**Results for crystals of four elements: transverse speed of sound, longitudinal speed of sound and formation energy**

This table contains calculated values of transverse speed of sound, longitudinal speed of sound and formation energy for 8 crystals of four elements. The calculations used PET-OMAD-S and were carried out in UPET.

\begin{tabular}{lrrrr}
\hline
crystal & structure & transverse speed of sound (km/s) & longitudinal speed of sound (km/s) & formation energy (eV/atom) \\
\hline
ScAl2InN4 & Cm & 3.85 & 7.45 & -1.0913 \\
Ti2WSi3Ge3 & C2 & 3.81 & 6.29 & -0.4535 \\
GaB2SbN2 & Cm & 2.96 & 4.99 & -0.4296 \\
AlIn3As2P2 & R3m & 2.47 & 4.60 & -0.2569 \\
GaIn5As3P3 & Cm & 2.35 & 4.36 & -0.2095 \\
Mg3CdSeS3 & R3m & 2.22 & 4.88 & -1.1748 \\
GaInTeS & Pmn2\_1 & 1.81 & 3.07 & -0.3688 \\
CdHgTeSe & R3m & 1.32 & 2.98 & -0.3124 \\
\hline
\end{tabular}

The highest longitudinal speed of sound in the table belongs to ScAl2InN4 (7.45 km/s), the lowest to CdHgTeSe (2.98 km/s). In general, where the transverse speed of sound is higher, the longitudinal speed of sound is higher too. Compare AlIn3As2P2 (transverse speed of sound 2.47 km/s, longitudinal speed of sound 4.60 km/s) with Mg3CdSeS3 (transverse speed of sound 2.22 km/s, longitudinal speed of sound 4.88 km/s). Here the crystal with the higher transverse speed of sound has the lower longitudinal speed of sound.